A table of change in volume per atom and density of states near the Fermi level for point defects in crystals that contain tungsten

Below are the change in volume per atom and density of states near the Fermi level of 9 point defects in crystals that contain tungsten. They come from PBEsol calculations in CP2K.

\begin{tabular}{lrrrr}
\hline
crystal & crystal structure & defect & change in volume (\%) & DOS within 0.4 eV of the Fermi level (states/eV per atom) \\
\hline
Al5CuW2 & Cmmm & 25\% Cr, +1.6\% biaxial strain in the (110) plane & -0.48 & 0.277 \\
Ta2W2Si5Ge3 & Pm & 20\% Al & 1.42 & 0.296 \\
NbAl6W & P4/mmm & 8.33\% Zn & -0.80 & 0.328 \\
TaW2MoN4 & Amm2 & 25\% C & 0.59 & 0.356 \\
W & bcc & Bi-doped, cell of 32 atoms & 1.49 & 0.485 \\
W3Mo2 & Fmmm & 16.7\% Nb & 1.05 & 0.509 \\
WMo3 & Immm & 16.7\% Ta & 1.41 & 0.512 \\
W2B & I4/mcm & Ga-doped, cell of 24 atoms & 3.06 & 0.549 \\
VWC2 & Pmm2 & 25\% B & 2.52 & 0.786 \\
\hline
\end{tabular}

- The density of states near the Fermi level largely follows the change in volume per atom. Crystals with a larger change in volume per atom mostly show a higher density of states near the Fermi level.
- Compare Ta2W2Si5Ge3 with 20% Al with TaW2MoN4 with 25% C. The change in volume per atom of Ta2W2Si5Ge3 with 20% Al is larger, at 1.42 % against 0.59 %. But its density of states near the Fermi level is lower, at 0.296 states/eV per atom against 0.356 states/eV per atom.
- Compare Ta2W2Si5Ge3 with 20% Al and WMo3 with 16.7% Ta. Their changes in volume per atom, 1.42 % and 1.41 %, are almost equal. Their densities of states near the Fermi level, 0.296 states/eV per atom and 0.512 states/eV per atom, are clearly different.